Calculated values of the maximum zone-centre phonon frequency without LO shift, minimum optical phonon frequency and density of states near the Fermi level for 9 crystals that contain phosphorus are collected in the table. The calculations used r2SCAN in VASP.

| crystal | structure | max. phonon at Γ, no LO shift (cm⁻¹) | min. optical phonon at Γ (cm⁻¹) | DOS within 0.2 eV of the Fermi level (states/eV per atom) |
|---|---|---|---|---|
| Ga2PN | P3m1 | 576 | 92 | 0.1 |
| WP2 | Cmc2_1 | 545 | 162 | 0.2 |
| MoP2 | Cmc2_1 | 536 | 216 | 0.2 |
| Mn2P | I4/mcm | 498 | 182 | 1.1 |
| NbSiP | P4/nmm | 457 | 107 | 0.2 |
| CaPd2P2 | I4/mmm | 452 | 67 | 0.4 |
| MoP | I4_1md | 440 | 150 | 0.6 |
| ReP2 | P6_3/mmc | 408 | 78 | 0.4 |
| Ru2P | antifluorite | 358 | 203 | 1.2 |

For the density of states near the Fermi level, the extremes are Ru2P at 1.2 states/eV per atom and Ga2PN at 0.1 states/eV per atom. A higher density of states near the Fermi level mostly goes with a lower maximum zone-centre phonon frequency without LO shift in this table. Mn2P goes against this tendency. Its density of states near the Fermi level is higher than that of ReP2 (1.1 states/eV per atom against 0.4 states/eV per atom), yet its maximum zone-centre phonon frequency without LO shift, 498 cm⁻¹, is higher than the 408 cm⁻¹ of ReP2.